Crystals of three elements: bulk modulus and band gap

The table below lists the bulk modulus and band gap of 14 crystals of three elements, all calculated with r2SCAN+rVV10 in the unnamed plane-wave code.

| crystal | structure | bulk modulus (GPa) | band gap (eV) |
|---|---|---|---|
| CsPbF3 | cubic perovskite | 49 | 3.0 |
| MgO2H2 | P-3m1 | 54 | 5.2 |
| MgAl2O4 | spinel | 203 | 6.2 |
| RbMnF3 | cubic perovskite | 76 | 2.3 |
| LiInTe2 | chalcopyrite | 28 | 1.9 |
| HgCr2O4 | spinel | 187 | 0.7 |
| CsCdCl3 | cubic perovskite | 38 | 2.5 |
| KCdF3 | cubic perovskite | 69 | 3.8 |
| KZnF3 | cubic perovskite | 88 | 4.6 |
| PbTiO3 | cubic perovskite | 198 | 1.9 |
| RbCaF3 | cubic perovskite | 58 | 7.4 |
| CuInS2 | chalcopyrite | 77 | 0.4 |
| CsPbBr3 | cubic perovskite | 23 | 1.9 |
| RbCdF3 | cubic perovskite | 69 | 3.9 |

Among the crystals in the table, MgAl2O4 has the highest bulk modulus, at 203 GPa, and CsPbBr3 the lowest, at 23 GPa. For the crystals listed, the band gap and the bulk modulus appear to vary independently of each other. The mean bulk modulus is 160 GPa among the 4 crystals that contain oxygen and 58 GPa among those that do not.